Here 16 point defects in crystals that contain potassium are set side by side by their change in volume per atom and distance to the site's neighbours. Every value was computed with PBEsol using VASP.

```
crystal   crystal structure                      defect  change in volume (%)  mean distance to neighbours (Å)
K2OsBr6               Fm-3m   S-doped, cell of 36 atoms                  -1.5                           2.1136
K3SbTe4               I-43m   P-doped, cell of 32 atoms                  -1.6                           2.4350
K3Bi               P6_3/mmc  Te-doped, cell of 24 atoms                   1.1                           3.8555
K3As               P6_3/mmc  Si-doped, cell of 24 atoms                   2.2                           3.6330
KBrO3                   R3m                    14.3% Ba                  -3.6                           2.8681
KAlSb4                 Pnma                    3.12% Te                   0.1                           2.8603
KNiPS4             P4_2/mnm  Ca-doped, cell of 28 atoms                  -5.5                           3.0526
KAlSiO4                P31c                    16.7% Ba                   0.4                           2.8974
KNaVF6                F-43m  Ta-doped, cell of 36 atoms                   3.4                           1.9053
KBi2SbO6                 R3  As-doped, cell of 40 atoms                  -1.6                           1.8869
K2ZrWO6              P4/mmm                     16.7% N                   1.2                           2.0273
KB3H3                 Fm-3m  Sr-doped, cell of 56 atoms                  -3.6                           3.0308
K3Ag3As2               R-3m  Ge-doped, cell of 32 atoms                   0.1                           2.5559
K5Br2Cl3               R-3m                    6.67% Sr                   2.3                           3.0036
KBiF6              P4_2/mcm  Sb-doped, cell of 32 atoms                  -1.2                           1.9092
K4ZnP2                 R-3m   S-doped, cell of 28 atoms                   0.7                           2.2020
```

Knowing the change in volume per atom of a crystal here says little about its distance to the site's neighbours, as the two do not follow each other in any clear way. At one end of the range stands Te-doped K3Bi, whose distance to the site's neighbours of 3.8555 Å is the largest here. At the other end is As-doped KBi2SbO6, with 1.8869 Å.